## Band gaps of crystals that contain potassium

For 12 crystals that contain potassium, we calculate the band gaps with r2SCAN+rVV10, running the calculations in VASP 6.6.1, and collect the results in the table below. Before these calculations, PBE relaxes the crystal structures. Unlike the other columns, the mean atomic mass needs no calculation beyond the formula itself.

```
crystal    structure  band gap (eV)  mean atomic mass (u)
KLiH2O2           Pm          3.419                    13
KSbP2O8          R-3          3.461                    29
KLaTi2O6      P4/mmm          2.225                    37
KTi2BiO6        Pmm2          3.073                    44
K2TaNbO6         R3m          2.652                    45
KLiPbN2        P-4m2          0.229                    56
KSn2BiO6        Amm2          1.507                    58
K3Sb        P6_3/mmc          0.715                    60
KAgPbN2        P-4m2          0.000                    76
K3Bi        P6_3/mmc          0.360                    82
K4Ag2BiSb       Amm2          1.288                    88
KFe2Hg9       P6/mmm          0.000                   163
```

The table shows an opposing tendency: a larger band gap usually goes with a lower mean atomic mass. Compare K4Ag2BiSb with KLiPbN2. The band gap is larger for K4Ag2BiSb, 1.288 eV against 0.229 eV, and still the mean atomic mass of K4Ag2BiSb is higher: 88 u against 56 u. Split the table in two: 6 crystals contain oxygen and average a band gap of 2.723 eV, and the remaining ones average 0.432 eV.

Whether every one of these crystals can be made is a question such calculations leave open. Some exist only on paper.